### Crystals that contain sulfur, bulk modulus and band gap from calculation

Calculations with PBEsol in the unnamed plane-wave code give the bulk modulus and band gap of the 12 crystals that contain sulfur shown in the table.

```
crystal	structure	bulk modulus (GPa)	band gap (eV)
Na2S	antifluorite	30	2.4
Li2S	antifluorite	42	3.2
K2SO4	Pnma	30	5.4
Rb2S	antifluorite	18	2.0
CdZnS2	P3m1	67	1.3
TlBiS2	P4/mmm	63	0.0
HgS	P6_3mc	60	0.0
MgS	P6_3mc	58	3.3
CdS	Fm-3m	84	0.1
TiS	R-3m	144	0.0
AgGaS2	I-42d	72	0.9
Ag3SI	R3	57	0.5
```

The bulk modulus ranges from 18 GPa for Rb2S to 144 GPa for TiS. Crystals with a larger band gap generally have a lower bulk modulus. The tendency does not hold for MgS and Rb2S: the band gap of MgS is larger (3.3 eV against 2.0 eV), while its bulk modulus is higher (58 GPa against 18 GPa). The comparison of AgGaS2 with HgS also runs counter to the tendency. The band gap of AgGaS2 is larger (0.9 eV against 0.0 eV), while its bulk modulus (72 GPa) is higher than that of HgS (60 GPa).

As a rule, PBEsol yields band gaps that are smaller than measured ones.